### Crystals that contain oxygen: computed volume per atom and net spin moment per atom

Here are 6 crystals that contain oxygen. For each one we give the volume per atom and net spin moment per atom, calculated with HSEsol in the unnamed code.

```
crystal             volume per atom (Å³)  net moment per atom (μB)
VO2 (rutile)                        9.51                      0.33
Ba2ScRuO6 (Fm-3m)                  13.00                      0.30
TiVO4 (P2_12_12_1)                 10.15                      0.17
Sr2ScRuO6 (Fm-3m)                  12.32                      0.30
Ca2ScRuO6 (Fm-3m)                  11.92                      0.30
Sr2TiRuO6 (Fm-3m)                  11.58                      0.20
```

Knowing the volume per atom of a crystal in this table does not tell you much about its net spin moment per atom. VO2 has the largest net spin moment per atom in the table, at 0.33 μB. TiVO4 has the smallest net spin moment per atom, at 0.17 μB. Among the crystals that contain scandium, 3 in all, the mean net spin moment per atom is 0.30 μB. Among the others it is 0.23 μB.